## Point defects in crystals that contain fluorine: distance to the site's neighbours and change in volume per atom

In UPET 0.3.1, with PET-OMAD-S, the distance to the site's neighbours and change in volume per atom were calculated for 15 point defects in crystals that contain fluorine, and the table reports the results.

| crystal | crystal structure | defect | mean distance to neighbours (Å) | change in volume (%) |
|---|---|---|---|---|
| Rb2SnF6 | P-3m1 | Ba-doped, cell of 27 atoms | 2.902 | -2.40 |
| H4NF | P6_3mc | 12.5% O | 1.158 | 0.84 |
| ZrNbF6 | Fm-3m | Ta-doped, cell of 32 atoms | 2.016 | -0.97 |
| Li2ZnCdF6 | R3 | Na-doped, cell of 40 atoms | 2.155 | 2.92 |
| Na2CaOF2 | P4/mmm | Cd-doped, cell of 24 atoms | 2.259 | 1.28 |
| KHF2 | I4/mcm | Rb-doped, cell of 32 atoms | 2.832 | 1.89 |
| CdF2 | fluorite | Bi-doped, cell of 24 atoms | 2.345 | 3.10 |
| Ti2Pb2P3F3 | Pmmm | Si-doped, cell of 30 atoms | 2.573 | 0.28 |
| AlPbS2F | P4/mmm | 16.7% O | 1.756 | 0.38 |
| BaZnAsF | P4/nmm | 25% Te | 2.805 | 4.52 |
| Ta2O2F3 | C2/c | Nb-doped, cell of 28 atoms | 2.091 | 0.03 |
| Ag2F | CdI2 type | 11.1% C | 2.248 | -0.08 |
| Sr2SbF | P4/mmm | 25% O | 2.383 | -0.02 |
| Ba6NO3F2 | C2/m | Cs-doped, cell of 36 atoms | 3.027 | 1.45 |
| RbAgF3 | I4/mcm | 16.7% O | 1.963 | -0.48 |

Across this set, the change in volume per atom does not follow the distance to the site's neighbours in any clear way.